The table below lists the mean nearest-neighbour distance, formation energy and density of 12 crystals of space group P-6m2, calculated with PBE+D3(BJ) in the unnamed plane-wave code. The mean atomic mass is listed for reference and follows from the formula, not from any calculation.

\begin{tabular}{lrrrr}
\hline
crystal & mean nearest-neighbour distance (Å) & formation energy (eV/atom) & density (g/cm³) & mean atomic mass (u) \\
\hline
TaMo3S8 & 2.416 & -1.046 & 5.68 & 60.4 \\
Li2TaNbN2Cl2 & 2.238 & -0.962 & 6.33 & 48.3 \\
TiTeS & 2.606 & -0.898 & 5.36 & 69.2 \\
AlB5N6 & 1.525 & -0.732 & 2.24 & 13.8 \\
NbMo3Se8 & 2.543 & -0.714 & 6.98 & 84.4 \\
W3MoSe8 & 2.532 & -0.590 & 8.93 & 106.6 \\
GaSe & 2.459 & -0.561 & 5.05 & 74.3 \\
NbSn3Te8 & 2.973 & -0.098 & 7.03 & 122.5 \\
TaMoI2N2 & 2.460 & 0.074 & 9.18 & 93.1 \\
AlB5P6 & 1.938 & 0.354 & 2.18 & 22.2 \\
AlB5As6 & 2.031 & 0.653 & 3.86 & 44.2 \\
ZnSnN2 & 1.993 & 0.738 & 5.91 & 53.0 \\
\hline
\end{tabular}

As a rule, the mean atomic mass tends to be higher where the density is higher. Compare Li2TaNbN2Cl2 and GaSe: Li2TaNbN2Cl2 has a higher density, 6.33 g/cm³ against 5.05 g/cm³, and still its mean atomic mass of 48.3 u is lower than the 74.3 u of GaSe. GaSe is less dense than Li2TaNbN2Cl2 even though its atoms are heavier. The reason is that they take up more room, with a volume per atom of 24.45 Å³ against 12.69 Å³, and density is the mean atomic mass divided by the volume per atom. Of all entries, TaMoI2N2 has the highest density (9.18 g/cm³), while AlB5P6 has the lowest (2.18 g/cm³).